# Band gap and ionisation energy of films with (11-20) faces that contain nitrogen

The table below gives band gap and ionisation energy for 17 films with (11-20) faces that contain nitrogen, all calculated with PBE using VASP 6.6.1.

| crystal | crystal structure | film | band gap (eV) | ionisation energy (eV) |
|---|---|---|---|---|
| MgAl2N2(11-20) | R-3m | 4.5 Å | 0.3 | 3.821 |
| CdGeN2(11-20) | R3m | 5.0 Å | 0.4 | 5.250 |
| InBPN(11-20) | P3m1 | 5.1 Å | 0.4 | 4.942 |
| Al3GaPN3(11-20) | P3m1 | 8.3 Å | 0.6 | 4.571 |
| Al5P3N2(11-20) | R3m | 5.4 Å | 0.7 | 5.308 |
| YScInN3(11-20) | P3m1 | 8.4 Å | 0.8 | 3.572 |
| NaGeN(11-20) | P6_3mc | 7.8 Å | 0.8 | 3.027 |
| Ga3AsPN(11-20) | P3m1 | 5.6 Å | 0.8 | 5.189 |
| HgGeAsN(11-20) | P3m1 | 7.7 Å | 0.9 | 5.187 |
| ScAlN2(11-20) | – | 9 Å, Al at the surface | 1.0 | 3.780 |
| Al3B3SbN5(11-20) | – | 9 Å, Sb at the surface | 1.1 | 4.709 |
| Al2Ga2SbP2N(11-20) | – | 8 Å, N at the surface | 1.3 | 5.243 |
| AlBPN(11-20) | P3m1 | 4.8 Å | 1.4 | 5.410 |
| AlB3N4(11-20) | P3m1 | 4.1 Å | 1.7 | 5.245 |
| Li4IN(11-20) | R-3m | 5.8 Å | 1.7 | 3.692 |
| ScGaN2(11-20) | P3m1 | 10.2 Å | 1.9 | 4.354 |
| AlN(11-20) | P6_3/mmc | 8.3 Å | 2.0 | 4.756 |

Of all entries, AlBPN(11-20) has the highest ionisation energy, at 5.410 eV, and NaGeN(11-20) has the lowest, at 3.027 eV. Ionisation energy does not follow band gap in any obvious way in these data.